## Crystals that contain oxygen: calculated birefringence and refractive index

The birefringence and refractive index of 12 crystals that contain oxygen were calculated with PBE in VASP, and the results are collected in the following table.

\begin{tabular}{lrrr}
\hline
crystal & structure & birefringence, extraordinary less ordinary index & long-wavelength refractive index \\
\hline
RbNaTa2O6 & P4/mmm & 0.00 & 2.3 \\
KNaTaNbO6 & F-43m & 0.00 & 2.4 \\
Ba2LiReO6 & Fm-3m & 0.00 & 2.2 \\
K3AgSe2O8 & P-3m1 & -0.02 & 1.7 \\
ScAlGa2O6 & R3 & -0.06 & 2.1 \\
PbTiO3 & P4mm & -0.06 & 2.5 \\
Li2ZrAlBO6 & R3m & -0.10 & 1.8 \\
Zr2HfTiO8 & I-42m & -0.17 & 2.4 \\
NaNO3 & R-3c & -0.22 & 1.5 \\
CdCO3 & R-3c & -0.25 & 1.8 \\
YTaO4 & P-4m2 & -0.28 & 2.4 \\
Na2NbSbO6 & R3 & -0.39 & 2.0 \\
\hline
\end{tabular}

In this set of crystals, knowing the birefringence tells us little about the refractive index.